Here are 8 crystals that contain phosphorus with their effective hole mass, band gap and density. None of these numbers were measured. They come from PBE calculations run in Quantum ESPRESSO 7.5.

\begin{tabular}{lrrrr}
\hline
crystal & structure & hole mass (mₑ) & band gap (eV) & density (g/cm³) \\
\hline
Zr4Co4Sb3P & P-43m & 1.665 & 1.04 & 7.6 \\
Ga2InAsP2 & I-4m2 & 0.102 & 0.52 & 4.6 \\
Ga2InAsP2 & P3m1 & 0.092 & 0.38 & 4.6 \\
InP & R-3m & 0.105 & 0.44 & 4.5 \\
GaIn2P3 & Cmc2\_1 & 0.170 & 0.81 & 4.5 \\
Al6As5P & Cm & 0.244 & 1.48 & 3.4 \\
K3PSe2S2 & Fmm2 & 1.290 & 2.14 & 2.5 \\
KPS3 & C2/m & 1.925 & 1.84 & 1.9 \\
\hline
\end{tabular}

KPS3 has the largest effective hole mass in the table, at 1.925 mₑ. Ga2InAsP2 (P3m1) has the smallest, at 0.092 mₑ. Crystals with a larger band gap mostly have a larger effective hole mass as well. The rule is not strict, though. The tendency does not hold for Ga2InAsP2 (I-4m2) and InP. With 0.52 eV against 0.44 eV, Ga2InAsP2 (I-4m2) has the larger band gap, but with 0.102 mₑ against 0.105 mₑ, its effective hole mass is smaller. The 4 crystals that contain indium have a mean effective hole mass of 0.117 mₑ. The others average 1.281 mₑ.